# Crystals that contain platinum, computed mean nearest-neighbour distance and density

For 11 crystals that contain platinum, the mean nearest-neighbour distance and density were calculated with r2SCAN using VASP 6.6.1. The results are collected in the following table.

<table>
<tr><th>crystal</th><th>structure</th><th>mean nearest-neighbour distance (Å)</th><th>density (g/cm³)</th></tr>
<tr><td>Al6CoPt</td><td>P-6m2</td><td>2.44</td><td>5.85</td></tr>
<tr><td>HfPtSi</td><td>Pnma</td><td>2.55</td><td>13.93</td></tr>
<tr><td>Zn7Pt3</td><td>Im-3m</td><td>2.56</td><td>10.19</td></tr>
<tr><td>Al2CuPtRu2</td><td>P4/mmm</td><td>2.57</td><td>10.63</td></tr>
<tr><td>Pt4SiPb3</td><td>Pm</td><td>2.57</td><td>14.32</td></tr>
<tr><td>Al2PtIr</td><td>R-3m</td><td>2.59</td><td>13.12</td></tr>
<tr><td>NiPtIr2</td><td>Pmmm</td><td>2.62</td><td>19.33</td></tr>
<tr><td>TaAlCuPt</td><td>F-43m</td><td>2.69</td><td>12.93</td></tr>
<tr><td>LiPt2Sn</td><td>Heusler</td><td>2.73</td><td>13.70</td></tr>
<tr><td>PtBi2</td><td>Pa-3</td><td>2.80</td><td>13.10</td></tr>
<tr><td>Na2PtI6</td><td>Fm-3m</td><td>2.96</td><td>4.82</td></tr>
</table>

Of the crystals in the table, Na2PtI6 has the largest mean nearest-neighbour distance (2.96 Å) and Al6CoPt the smallest (2.44 Å). For these crystals, knowing the density gives little indication of the mean nearest-neighbour distance.